For 16 crystals of space group P3m1 we calculated band gaps with PBE, using ABINIT, and collected the results in the table. The mean atomic mass needs no calculation, since the formula already fixes it.

| crystal | band gap (eV) | mean atomic mass (u) |
|---|---|---|
| Al3Sb2P | 0.271 | 59.24 |
| TaCr2MoCN3 | 0.000 | 54.37 |
| GeSiC2 | 2.072 | 31.18 |
| Ga2AsN | 0.000 | 57.09 |
| Ga3InN4 | 0.618 | 47.50 |
| AlGa3Sb4 | 0.000 | 90.40 |
| AlGa2AsP2 | 1.207 | 50.55 |
| GaBSbN3 | 0.000 | 40.72 |
| HfTa2SiC2 | 0.000 | 98.75 |
| AlGa3As2N2 | 0.000 | 51.75 |
| Hf2NbC2N | 0.000 | 81.32 |
| Al3Ga5N8 | 2.342 | 33.85 |
| AlB5N6 | 3.284 | 13.76 |
| AlBAs2 | 0.195 | 46.91 |
| NaAgCl2 | 2.127 | 50.44 |
| Al2Ga3BN6 | 2.686 | 29.83 |

For the 3 crystals that contain antimony, the mean band gap is 0.090 eV. For all other crystals it is 1.118 eV. In most pairs, the crystal with the larger band gap has the lower mean atomic mass. Al3Sb2P and GaBSbN3 go against this. The band gap is 0.271 eV for Al3Sb2P and 0.000 eV for GaBSbN3, while the mean atomic mass is 59.24 u for Al3Sb2P and 40.72 u for GaBSbN3, so Al3Sb2P has the higher mean atomic mass despite its larger band gap. The same happens for AlGa2AsP2 and AlBAs2. Although AlGa2AsP2 has the larger band gap of the two (1.207 eV for AlGa2AsP2, 0.195 eV for AlBAs2), its mean atomic mass is higher, with 50.55 u against 46.91 u for AlBAs2.

Calculations like these leave open whether every crystal can be made, and a few of them exist only on paper.